## Computed band gaps for crystals that contain germanium

For 13 crystals that contain germanium, the band gaps were computed with r2SCAN+D3(BJ) using GPAW, and the results are given in the table. Before these calculations, all structures had been relaxed using r2SCAN. As a quantity determined by the formula, the mean atomic mass is not among the calculated results.

<table>
<tr><th>crystal</th><th>mean atomic mass (u)</th><th>band gap (eV)</th></tr>
<tr><td>SiGeS4O12 (P-1)</td><td>23.39</td><td>4.59</td></tr>
<tr><td>Si2GeSnO8 (C2)</td><td>31.29</td><td>4.17</td></tr>
<tr><td>SrGeTeO6 (P312)</td><td>42.65</td><td>4.00</td></tr>
<tr><td>GeS2O6 (P2_1/c)</td><td>25.86</td><td>3.83</td></tr>
<tr><td>Na2GeO3 (Cmc2_1)</td><td>27.77</td><td>3.77</td></tr>
<tr><td>GeO2 (Fd-3m)</td><td>34.88</td><td>3.62</td></tr>
<tr><td>Si3Ge2SnN8 (Pm)</td><td>32.88</td><td>3.12</td></tr>
<tr><td>SiGe2SnO8 (P-1)</td><td>35.00</td><td>2.62</td></tr>
<tr><td>GeO2 (rutile)</td><td>34.88</td><td>2.32</td></tr>
<tr><td>K2GeSnI6 (Pm)</td><td>103.09</td><td>2.22</td></tr>
<tr><td>SiGe3 (P-4m2)</td><td>61.49</td><td>0.56</td></tr>
<tr><td>SiGe5P8 (Pm)</td><td>45.64</td><td>0.00</td></tr>
<tr><td>Ge3Sn (P3m1)</td><td>84.15</td><td>0.00</td></tr>
</table>

The 8 crystals that contain oxygen have a mean band gap of 3.62 eV, compared with 1.18 eV for the rest. As a rule, though with some exceptions, the mean atomic mass is lower for crystals whose band gap is larger. Against this tendency, the mean atomic mass of SrGeTeO6 is higher than that of Si3Ge2SnN8, 42.65 u as opposed to 32.88 u, even though SrGeTeO6 has the larger band gap of the two (4.00 eV as opposed to 3.12 eV). The comparison of K2GeSnI6 with SiGe5P8 also runs against the tendency. With a band gap of 2.22 eV, compared with 0.00 eV for SiGe5P8, K2GeSnI6 has the larger band gap of the two, but its mean atomic mass is higher: 103.09 u against 45.64 u.